The table lists the formation energies of 9 crystals that contain zirconium, calculated with SevenNet-l3i5 in SevenNet. The column for mean atomic mass comes from the formula, not from the calculations.

```
crystal    structure  formation energy (eV/atom)  mean atomic mass (u)
Zr3Cu4Pb2      P-62m                       -0.06                   105
Zr5AgSn3    P6_3/mcm                       -0.49                   102
Zr3HfSe8        Pmmm                       -1.08                    90
ZrNi4Ag        F-43m                       -0.37                    72
SrZrO3        I4/mcm                       -3.23                    45
ZrHfTi2O8         Pm                       -3.18                    41
Zr3SiO8       P4/mmm                       -2.77                    36
ZrTi2NbO8       C222                       -2.94                    34
ZrTiO4         P-4m2                       -3.05                    34
```

The formation energy is highest for Zr3Cu4Pb2, at -0.06 eV/atom, and lowest for SrZrO3, at -3.23 eV/atom. There is a tendency for the formation energy to be higher when the mean atomic mass is higher. SrZrO3 and ZrTi2NbO8 run counter to this tendency. The mean atomic mass of SrZrO3 (45 u) exceeds that of ZrTi2NbO8 (34 u), whereas the formation energy of SrZrO3 (-3.23 eV/atom) is lower than that of ZrTi2NbO8 (-2.94 eV/atom).